Volume per atom and band gap in crystals of space group I4_1md, computed values

We ran r2SCAN calculations in the unnamed code for 9 crystals of space group I4_1md. The table shows the resulting volume per atom and band gap.

| crystal | volume per atom (Å³) | band gap (eV) |
|---|---|---|
| HfSiO4 | 10.186 | 3.97 |
| HfSnO4 | 12.364 | 3.02 |
| HfGeO4 | 10.985 | 2.71 |
| HfPbO4 | 13.294 | 1.24 |
| NbN | 10.870 | 0.51 |
| TaP | 15.733 | 0.00 |
| VGeS4 | 19.001 | 0.00 |
| LaInPb | 31.950 | 0.00 |
| VMoN | 11.108 | 0.00 |

Going down a group gives this series: HfSiO4 3.97 eV, HfGeO4 2.71 eV, HfSnO4 3.02 eV, HfPbO4 1.24 eV. The band gap shows no steady rise or fall. Compare the volume per atom and band gap columns. Mostly, where the volume per atom is larger, the band gap is smaller. Compare HfSnO4 (volume per atom 12.364 Å³, band gap 3.02 eV) with NbN (volume per atom 10.870 Å³, band gap 0.51 eV). HfSnO4 has the larger volume per atom, yet the larger band gap. Likewise, HfPbO4 does not follow the trend when set against VMoN. Its volume per atom is larger (13.294 Å³ versus 11.108 Å³). But its band gap is larger (1.24 eV versus 0.00 eV). 4 crystals in the table contain oxygen. Their mean band gap is 2.73 eV. For the others, the mean is 0.10 eV. Similar volume per atom does not mean similar band gap. HfGeO4 has 10.985 Å³ and VMoN has 11.108 Å³. But the band gap is 2.71 eV for HfGeO4 and 0.00 eV for VMoN.